The table lists maximum shift of a host atom and outward shift of the neighbours for 11 point defects in crystals that contain germanium. All values were calculated with PBEsol in GPAW 26.7.0.

| crystal | crystal structure | defect | max. shift of a host atom (Å) | mean outward shift of neighbours (Å) |
|---|---|---|---|---|
| Ge3Sn | P6_3mc | Ge vacancy (next to 4 Ge), cell of 31 atoms | 2.063 | -0.582 |
| Si2GeSn | R3m | Sn vacancy, cell of 27 atoms | 0.735 | -0.558 |
| Si5Ge7 | Cm | Si vacancy (site 4 of 5), cell of 35 atoms | 2.036 | -0.547 |
| SiGe2 | P3m1 | Si vacancy (site 4 of 4), cell of 35 atoms | 1.914 | -0.535 |
| Si3Ge2 | C2/m | Si vacancy (site 2 of 3), cell of 29 atoms | 2.002 | -0.530 |
| Si3Ge7 | R3m | Ge vacancy (site 3 of 7), cell of 29 atoms | 0.465 | -0.380 |
| Si3GeO8 | C2 | Si vacancy (site 1 of 2), cell of 23 atoms | 1.050 | -0.261 |
| Si2Ge3Sn | Cm | Si-on-Ge antisite (site 1 of 6), cell of 24 atoms | 0.040 | -0.035 |
| Si6Ge5Sn | P3m1 | Ge-on-Si antisite (site 2 of 6), cell of 36 atoms | 0.041 | 0.040 |
| Si2Ge9Sn | P3m1 | Ge-on-Si antisite (site 1 of 2), cell of 36 atoms | 0.046 | 0.043 |
| Ge3C | R3m | Ge-on-C antisite, cell of 28 atoms | 0.379 | 0.322 |

The trend is negative. A larger maximum shift of a host atom usually comes with a smaller outward shift of the neighbours. The trend fails for the Si vacancy in Si3Ge2 and the Sn vacancy in Si2GeSn. By maximum shift of a host atom, the Si vacancy in Si3Ge2 is ahead: 2.002 Å against 0.735 Å. By outward shift of the neighbours, the result is larger for the Si vacancy in Si3Ge2: -0.530 Å against -0.558 Å. Another departure involves the Ge-on-C antisite in Ge3C and the Si-on-Ge antisite in Si2Ge3Sn. With 0.379 Å, the Ge-on-C antisite in Ge3C exceeds the 0.040 Å of the Si-on-Ge antisite in Si2Ge3Sn in maximum shift of a host atom. The outward shift of the neighbours of the Ge-on-C antisite in Ge3C still does not follow. At 0.322 Å, it is larger than the -0.035 Å of the Si-on-Ge antisite in Si2Ge3Sn.